## Crystals that contain silicon, calculated effective hole mass, effective electron mass, formation energy and minimum direct gap

Calculated values of effective hole mass, effective electron mass, formation energy and minimum direct gap are given below for 8 crystals that contain silicon. All calculations used PBE and were run in VASP.

\begin{tabular}{lrrrrr}
\hline
crystal & structure & hole mass (mₑ) & electron mass (mₑ) & formation energy (eV/atom) & minimum direct gap (eV) \\
\hline
HfPtSi & half-Heusler & 0.416 & 1.1 & -1.015 & 2.1 \\
SiGe2SnO8 & C2 & 3.685 & 0.6 & -1.833 & 2.8 \\
HfSi2GeO8 & Pm & 1.654 & 0.5 & -2.485 & 1.9 \\
Si5SnC6 & R3 & 0.629 & 0.4 & -0.044 & 2.7 \\
Si3SnO8 & C2/m & 1.377 & 0.3 & -2.276 & 3.1 \\
Si2SnC3 & Cm & 0.449 & 0.3 & 0.208 & 1.3 \\
Ti5SiN8 & F-43m & 0.621 & 0.3 & -1.264 & 0.4 \\
SiSn3O8 & P2/m & 1.675 & 0.2 & -1.791 & 1.1 \\
\hline
\end{tabular}

The formation energy ranges from -2.485 eV/atom for HfSi2GeO8 to 0.208 eV/atom for Si2SnC3. The data suggest that the effective hole mass is generally smaller for crystals with a higher formation energy. This does not hold for every pair. SiGe2SnO8 has the higher formation energy (-1.833 eV/atom against -2.485 eV/atom for HfSi2GeO8), yet its effective hole mass is larger: 3.685 mₑ against 1.654 mₑ. Averaged over the 4 crystals that contain oxygen, the formation energy is -2.096 eV/atom. For the others the mean is -0.529 eV/atom.